## Volume per atom, density and formation energy for a set of crystals that contain nickel

This table lists the volume per atom, density and formation energy of 15 crystals that contain nickel. All values were calculated with PBE in GPAW 26.7.0.

```
crystal             volume per atom (Å³)  density (g/cm³)  formation energy (eV/atom)
Cs2ZrNi3F12 (R-3m)                  17.0            4.125                     −2.5270
Co2NiSi6 (Cmcm)                     13.0            4.893                     −0.4473
Al4Ni3Cu (Im-3m)                    12.4            5.820                     −0.5485
Ni4Si3Ge (Pm)                       12.6            6.445                     −0.4447
Al3NiAg2 (P4/mmm)                   15.1            6.508                     −0.2272
AlNi3C (Pm-3m)                      10.7            6.647                     −0.2036
CoNiAsP (P3m1)                      13.3            7.000                     −0.3374
YNi2 (cubic Laves)                  15.4            7.405                     −0.4346
AlInNi2 (P4/mmm)                    13.9            7.715                     −0.2971
Ni7PdSiGe7 (Pm)                     13.9            7.873                     −0.3390
CoNi2Sn6 (I4/mmm)                   20.4            8.045                     −0.1435
NiCu3 (Fm-3m)                       11.7            8.832                      0.0503
NiCu (CsCl type)                    11.4            8.869                      0.0954
Ni3Ag3Sn2 (Pmm2)                    16.2            9.463                      0.0528
Zn3Ni3AuPt (P-4m2)                  13.4           11.838                     −0.2091
```

As a rule, the formation energy is higher where the density is higher. This is a tendency, not a strict law. Compare Ni7PdSiGe7 with AlNi3C. Although Ni7PdSiGe7 has the higher density (7.873 g/cm³, against 6.647 g/cm³), its formation energy of −0.3390 eV/atom is lower than the −0.2036 eV/atom of AlNi3C. The same happens for YNi2 and Al3NiAg2. Although YNi2 has a higher density (7.405 g/cm³, against 6.508 g/cm³ for Al3NiAg2), its formation energy is lower, at −0.4346 eV/atom compared with −0.2272 eV/atom.